The table lists the density, band gap and volume per atom of 10 crystals that contain zirconium, calculated with r2SCAN+D3(BJ) in the unnamed plane-wave code. The mean atomic mass is not a calculated result but follows directly from the chemical formula.

```
crystal	structure	density (g/cm³)	band gap (eV)	mean atomic mass (u)	volume per atom (Å³)
Zr3Hf4TiS16	P-3m1	4.845	0.86	65	22.1
ZrTiN2	P4/mmm	6.424	0.00	42	10.8
ZrS2	CdI2 type	3.782	1.17	52	22.7
ZrPtSe4	P2/m	7.125	0.33	100	23.4
Zr3TiNb2N6	C2/m	7.373	0.00	49	11.1
Zr3PtSe8	P-3m1	6.202	0.51	92	24.6
ZrHf4Ti3S16	P-3m1	4.764	0.61	61	21.2
Zr3HfO8	Immm	6.317	4.22	48	12.7
ZrSi4C5	R3m	3.850	0.94	26	11.4
SrZrSO2	P4/mmm	4.575	2.40	49	17.6
```

For most crystals in the table, a higher density is accompanied by a smaller band gap. One deviation is found for Zr3HfO8 and ZrHf4Ti3S16. The density is 6.317 g/cm³ for Zr3HfO8 and 4.764 g/cm³ for ZrHf4Ti3S16, while the band gap is 4.22 eV and 0.61 eV, so the band gap of Zr3HfO8 is larger despite its higher density.